Crystals that contain nickel and their calculated mean nearest-neighbour distance and Fermi velocity

Using CP2K at the PBEsol level, the mean nearest-neighbour distance and Fermi velocity were computed for 11 crystals that contain nickel, and the table below reports them.

```
crystal            mean nearest-neighbour distance (Å)  mean Fermi velocity (×10⁵ m/s)
Ni2BrN (P-6m2)                                   2.207                             2.2
CoNiB2 (Amm2)                                    1.932                             3.3
NiMo (Pmma)                                      2.576                             3.3
HfNi (Cmcm)                                      2.603                             3.4
ZnInNiSb (P3m1)                                  2.567                             8.0
NiB (Cmcm)                                       1.936                             4.8
YNi (CsCl type)                                  2.890                             6.5
TaAlNiAg (F-43m)                                 2.685                             4.4
LiNi2Si (Heusler)                                2.375                             5.1
NbAl2Ni (I-4m2)                                  2.678                             2.9
NiSi (CsCl type)                                 2.437                             6.9
```

The Fermi velocity gives little indication of the mean nearest-neighbour distance here, since the two do not follow each other in any clear way. Among all entries, ZnInNiSb shows the highest Fermi velocity and Ni2BrN the lowest Fermi velocity, with values of 8.0 ×10⁵ m/s and 2.2 ×10⁵ m/s respectively.